For this exercise we took 14 crystals that contain oxygen and calculated their Poisson's ratio, Young's modulus, elastic constant C12 and elastic constant C44 with PBE, using VASP 6.6.1. The results are in the table.

<table>
<tr><th>crystal</th><th>structure</th><th>Poisson's ratio</th><th>Young's modulus (GPa)</th><th>C12 (GPa)</th><th>C44 (GPa)</th></tr>
<tr><td>CsLiWO4</td><td>F-43m</td><td>0.3326</td><td>33</td><td>28.4</td><td>19</td></tr>
<tr><td>Ag4SO</td><td>P-43m</td><td>0.4891</td><td>4</td><td>54.3</td><td>1</td></tr>
<tr><td>Sr3CaPtO6</td><td>R-3c</td><td>0.2699</td><td>139</td><td>67.4</td><td>58</td></tr>
<tr><td>ZnCdO2</td><td>P3m1</td><td>0.3834</td><td>72</td><td>79.8</td><td>21</td></tr>
<tr><td>MgZn2HgO4</td><td>P3m1</td><td>0.3763</td><td>80</td><td>83.0</td><td>22</td></tr>
<tr><td>BaZr2PbO6</td><td>P4/mmm</td><td>0.2710</td><td>210</td><td>86.6</td><td>70</td></tr>
<tr><td>PbAs2O6</td><td>P-31m</td><td>0.2917</td><td>140</td><td>101.0</td><td>40</td></tr>
<tr><td>BaCaTi2O6</td><td>Fm-3m</td><td>0.2395</td><td>263</td><td>101.6</td><td>110</td></tr>
<tr><td>CaTiSO2</td><td>P3m1</td><td>0.3276</td><td>116</td><td>102.4</td><td>69</td></tr>
<tr><td>ZnO</td><td>wurtzite</td><td>0.3562</td><td>112</td><td>107.2</td><td>37</td></tr>
<tr><td>MgSc4ZnO8</td><td>F-43m</td><td>0.2824</td><td>191</td><td>108.4</td><td>89</td></tr>
<tr><td>ZrCdO3</td><td>R32</td><td>0.3694</td><td>104</td><td>128.7</td><td>35</td></tr>
<tr><td>Sc3AlO6</td><td>R3</td><td>0.2906</td><td>227</td><td>152.3</td><td>90</td></tr>
<tr><td>TiAl2PbO6</td><td>P4/mmm</td><td>0.2546</td><td>270</td><td>152.9</td><td>108</td></tr>
</table>

The Young's modulus was highest for TiAl2PbO6 at 270 GPa and lowest for Ag4SO at 4 GPa. The elastic constant C44 and the Young's modulus tended to move together. Crystals whose elastic constant C44 was higher mostly had a Young's modulus that was higher. The trend breaks for CaTiSO2 and PbAs2O6. Although the elastic constant C44 of CaTiSO2 is higher (69 GPa, compared with 40 GPa for PbAs2O6), the Young's modulus of CaTiSO2 is lower (116 GPa, compared with 140 GPa). We split the table into two groups. The 3 crystals that contain titanium had a mean Young's modulus of 216 GPa, and the rest had a mean of 119 GPa.